# Crystals that contain arsenic: density and mean nearest-neighbour distance

This table holds calculated density and mean nearest-neighbour distance of 15 crystals that contain arsenic. Method: CHGNet 0.3.0, program: the chgnet package. The mean atomic mass is not a calculated result. It follows from the formula.

```
crystal	structure	density (g/cm³)	mean atomic mass (u)	mean nearest-neighbour distance (Å)
Al3As2PO12	C2	2.8	25.2	1.665
NaAsF6	R-3	3.0	26.5	1.842
GaAl3As4	R3m	4.0	56.3	2.481
Ga5As2P3	C2	4.5	59.1	2.395
Al3Ga2As5	I-4m2	4.2	59.5	2.484
ZnGeAsP	I2_12_12_1	4.6	61.0	2.401
ZnGeAsP	P-4	4.6	61.0	2.413
Al2SbAs	R3m	4.0	62.7	2.528
Ga3AlAs4	P-43m	4.7	67.0	2.481
K5AuAs2	P6_3/mmc	3.2	67.8	3.039
GaAs	rock salt	6.0	72.3	2.717
LuAl2InAs4	P4/mmm	6.2	80.4	2.725
CaCd2As2	P-3m1	5.5	82.9	2.817
Ga2In3As5	I-4m2	5.2	85.9	2.590
InAs	wurtzite	5.3	94.9	2.682
```

The density is highest for LuAl2InAs4, at 6.2 g/cm³, and lowest for Al3As2PO12, at 2.8 g/cm³. Where the mean atomic mass is higher, the density is usually higher too. Compare K5AuAs2 and Ga5As2P3: the mean atomic mass is higher for K5AuAs2 (67.8 u, against 59.1 u), but the density is lower (3.2 g/cm³, against 4.5 g/cm³). K5AuAs2 has the heavier atoms, yet it is the less dense of the two. Its atoms take up more room, 35.16 Å³ per atom against 21.87 Å³ for Ga5As2P3, and this accounts for the difference. Among the 3 crystals that contain indium, the mean density is 5.6 g/cm³. Among the others it is 4.3 g/cm³. For Ga3AlAs4 and K5AuAs2 the mean atomic mass is close, 67.0 u and 67.8 u, while the density is clearly apart, 4.7 g/cm³ and 3.2 g/cm³.